The mean nearest-neighbour distance, density and density of states near the Fermi level in the following table are calculated values. They were obtained with vdW-DF-C09 in SIESTA for 15 crystals that contain platinum.

```
crystal      structure  mean nearest-neighbour distance (Å)  density (g/cm³)  DOS within 0.2 eV of the Fermi level (states/eV per atom)
PdPt            P4/mmm                                 2.75             16.9                                                       1.79
PtRu            P4/mmm                                 2.71             17.3                                                       1.36
CoPt            P4/mmm                                 2.63             16.2                                                       1.13
PtRh2Mo           Pmm2                                 2.68             14.4                                                       1.05
CaHfPt2           Amm2                                 2.77             13.0                                                       0.51
Pt2RuTe6          C2/m                                 2.68              9.3                                                       0.47
CoNiPt2Ge4          Pm                                 2.40             11.2                                                       0.37
Co2NiPtSi4          Pm                                 2.30              8.0                                                       0.31
InCuPt2         P4/mmm                                 2.77             15.3                                                       0.26
Pt2RhTe6          C2/m                                 2.69              9.4                                                       0.26
CoPtIr2Si4          Pm                                 2.37             11.2                                                       0.25
Pt2IrTe6          C2/m                                 2.69             10.0                                                       0.24
NiPd3Pt2Si3         Pm                                 2.40             11.5                                                       0.21
ZrPtSe4           P2/m                                 2.60              7.4                                                       0.11
PtSnSe2S2         C2/m                                 2.49              6.9                                                       0.07
```

The highest density of states near the Fermi level in the table belongs to PdPt and the lowest density of states near the Fermi level to PtSnSe2S2. In most cases, the crystals whose density is higher are also those whose density of states near the Fermi level is higher. Not every pair fits. Take NiPd3Pt2Si3 (density 11.5 g/cm³, density of states near the Fermi level 0.21 states/eV per atom) and Pt2RuTe6 (density 9.3 g/cm³, density of states near the Fermi level 0.47 states/eV per atom): NiPd3Pt2Si3 has the higher density, yet its density of states near the Fermi level is lower.